**Computed density and mean nearest-neighbour distance for crystals that contain ruthenium**

The following 15 crystals that contain ruthenium are shown with density and mean nearest-neighbour distance. The calculations used MACE-MPA-0 and were run in MACE 0.3.16. The mean atomic mass is fixed by the formula. It is not an output of the calculations. Calculations of this kind do not show whether all of these crystals can be made. Some exist only on paper.

\begin{tabular}{lrrrr}
\hline
crystal & structure & density (g/cm³) & mean atomic mass (u) & mean nearest-neighbour distance (Å) \\
\hline
TaRu & R-3m & 14.44 & 141 & 2.71 \\
CoRu & P2/m & 10.63 & 80 & 2.55 \\
GaRu2 & P6/mmm & 10.35 & 91 & 2.56 \\
NiRuSiGe & P4mm & 8.54 & 65 & 2.50 \\
AlCo2Ru & Heusler & 8.16 & 61 & 2.53 \\
LiGa2Ru & Heusler & 7.52 & 62 & 2.61 \\
LiTaRu2 & Heusler & 11.26 & 98 & 2.65 \\
ZrRuN2 & R-3m & 8.40 & 55 & 2.19 \\
Pt3Ru & P4/mmm & 18.79 & 172 & 2.73 \\
RuOsB4 & Pmm2 & 10.35 & 56 & 1.91 \\
GaRu2 & P6\_3/mmc & 10.68 & 91 & 2.53 \\
AgRu & R-3m & 11.11 & 104 & 2.75 \\
Ba3LiRu2O9 & P6\_3/mmc & 5.91 & 51 & 2.15 \\
LiRuF6 & R-3 & 3.20 & 28 & 1.92 \\
PtIrRu2Si4 & Pm & 10.18 & 88 & 2.43 \\
\hline
\end{tabular}

Where the mean atomic mass is higher, the density is mostly higher as well. Compare NiRuSiGe and RuOsB4. The mean atomic mass is higher for NiRuSiGe (65 u) than for RuOsB4 (56 u). The density is lower for NiRuSiGe (8.54 g/cm³) than for RuOsB4 (10.35 g/cm³). The volume per atom of NiRuSiGe is 12.7 Å³. That of RuOsB4 is 8.9 Å³. This difference makes NiRuSiGe less dense, even with its heavier atoms. Density is mean atomic mass over volume per atom. LiGa2Ru against ZrRuN2 is a further exception. For LiGa2Ru the mean atomic mass is 62 u, for ZrRuN2 it is 55 u, so LiGa2Ru has the higher mean atomic mass. The density of LiGa2Ru is 7.52 g/cm³, which is lower than 8.40 g/cm³. Density is mean atomic mass over volume per atom. The atoms of LiGa2Ru are heavier than those of ZrRuN2. But the volume per atom is 13.7 Å³, against 10.9 Å³. So LiGa2Ru is the less dense of the two. The table can be split by whether the crystals contain lithium. The 4 that do have a mean density of 6.97 g/cm³. The others have a mean of 11.06 g/cm³. The density ranges from 3.20 g/cm³ for LiRuF6 to 18.79 g/cm³ for Pt3Ru.